# Calculated volume per atom and density for crystals of three elements

Calculations with PBE in VASP were carried out for 18 crystals of three elements, and the resulting volume per atom and density are collected in the table.

<table>
<tr><th>crystal</th><th>structure</th><th>volume per atom (Å³)</th><th>density (g/cm³)</th></tr>
<tr><td>CaSiN</td><td>P4/mmm</td><td>26.44</td><td>1.72</td></tr>
<tr><td>TiCl2F</td><td>P4/mmm</td><td>21.40</td><td>2.67</td></tr>
<tr><td>Al2BN3</td><td>I-4m2</td><td>8.98</td><td>3.29</td></tr>
<tr><td>Ca7CuF16</td><td>Fm-3m</td><td>13.58</td><td>3.30</td></tr>
<tr><td>Mg3Zn7S10</td><td>P1</td><td>21.04</td><td>3.36</td></tr>
<tr><td>BaSrAl4</td><td>F-43m</td><td>24.88</td><td>3.70</td></tr>
<tr><td>NbAl2F3</td><td>R-3m</td><td>13.54</td><td>4.17</td></tr>
<tr><td>Ti2GaS3</td><td>P1</td><td>17.32</td><td>4.18</td></tr>
<tr><td>MgCdO</td><td>P-6m2</td><td>17.08</td><td>4.95</td></tr>
<tr><td>Y2CF2</td><td>P-3m1</td><td>14.99</td><td>5.05</td></tr>
<tr><td>LaAgS2</td><td>R-3m</td><td>23.35</td><td>5.53</td></tr>
<tr><td>CdSn2O3</td><td>P6/mmm</td><td>16.43</td><td>6.70</td></tr>
<tr><td>Zr2TeSe</td><td>R-3m</td><td>23.45</td><td>6.89</td></tr>
<tr><td>Zn2SnN</td><td>P-6m2</td><td>15.82</td><td>6.91</td></tr>
<tr><td>InCuO</td><td>P6_3/mmc</td><td>14.77</td><td>7.28</td></tr>
<tr><td>LaHfO</td><td>P-3m1</td><td>23.73</td><td>7.78</td></tr>
<tr><td>In4PtSe</td><td>F-43m</td><td>25.50</td><td>7.96</td></tr>
<tr><td>Lu3AlN4</td><td>P4/mmm</td><td>12.59</td><td>10.02</td></tr>
</table>

No clear relation between volume per atom and density is seen in this table. In g/cm³, the density is 1.6605 times the mean atomic mass in u divided by the volume per atom in Å³. Of all entries, CaSiN has the largest volume per atom, at 26.44 Å³, while Al2BN3 has the smallest volume per atom, at 8.98 Å³. A mean volume per atom of 15.00 Å³ is obtained for the 4 crystals that contain aluminium, compared with 19.64 Å³ for the others.